**Crystals that contain carbon: volume per atom and density**

This table holds volume per atom and density of 9 crystals that contain carbon. None of it is measured. I calculated everything with PET-OMat-S+D3(BJ) in UPET 0.3.1. The mean atomic mass follows from the formula alone.

| crystal | structure | volume per atom (Å³) | density (g/cm³) | mean atomic mass (u) |
|---|---|---|---|---|
| H2C9S2I2N2 | P-1 | 15.490 | 2.88 | 27 |
| Rb2PtC2 | P-3m1 | 26.004 | 4.98 | 78 |
| RuC3Br2O3 | C2/m | 20.024 | 3.18 | 38 |
| Ag2CO3 | P2_1/m | 12.543 | 6.08 | 46 |
| Hf4P4C | I4/mmm | 23.105 | 6.79 | 94 |
| SnH9C3I | P2_1/m | 13.397 | 2.57 | 21 |
| CO2 | Pa-3 | 15.299 | 1.59 | 15 |
| Si7SnC8 | P3m1 | 10.931 | 3.91 | 26 |
| Te2C | rutile | 34.420 | 4.30 | 89 |

A higher mean atomic mass tends to go with a higher density, though not in every case. Compare Te2C and Ag2CO3. The mean atomic mass of Te2C is higher (89 u against 46 u), but its density, 4.30 g/cm³, is lower than that of Ag2CO3, 6.08 g/cm³. Why is Te2C less dense than Ag2CO3 despite heavier atoms? Density is mean atomic mass divided by volume per atom, and each atom of Te2C occupies more space: 34.420 Å³ against 12.543 Å³. Of all entries, Hf4P4C has the highest density (6.79 g/cm³) and CO2 the lowest (1.59 g/cm³).